Crystals of space group C2/m that contain oxygen: mean nearest-neighbour distance, lattice parameter c and formation energy

Calculations with r2SCAN+rVV10 in VASP provide the mean nearest-neighbour distance, lattice parameter c and formation energy of the 9 crystals of space group C2/m that contain oxygen shown in the table below.

```
crystal     mean nearest-neighbour distance (Å)  c (Å)  formation energy (eV/atom)
In2Si2O7                                 1.7143  4.703                     -2.5929
Sn2OF2                                   2.1095  5.031                     -2.0555
Pb2OF2                                   2.2287  5.424                     -2.0361
Ge2OF2                                   1.9120  4.755                     -1.8601
PdGeO3                                   1.8302  6.554                     -1.2510
PdP6H12O4                                1.4663  7.034                     -0.4858
NiH12N6O4                                1.1279  5.758                     -0.4843
PdH12N6O4                                1.1194  5.943                     -0.3795
PdAs6H12O4                               1.4423  6.171                     -0.2492
```

As a rule, though with some exceptions, the crystals with a higher formation energy are those with a smaller mean nearest-neighbour distance. Pb2OF2 departs from this tendency. Its formation energy is higher than that of In2Si2O7 (-2.0361 eV/atom against -2.5929 eV/atom), yet its mean nearest-neighbour distance is larger (2.2287 Å against 1.7143 Å). In the series Ge2OF2 1.9120 Å, Sn2OF2 2.1095 Å, Pb2OF2 2.2287 Å, a single element is replaced by the next one down its group, and the mean nearest-neighbour distance rises at each step.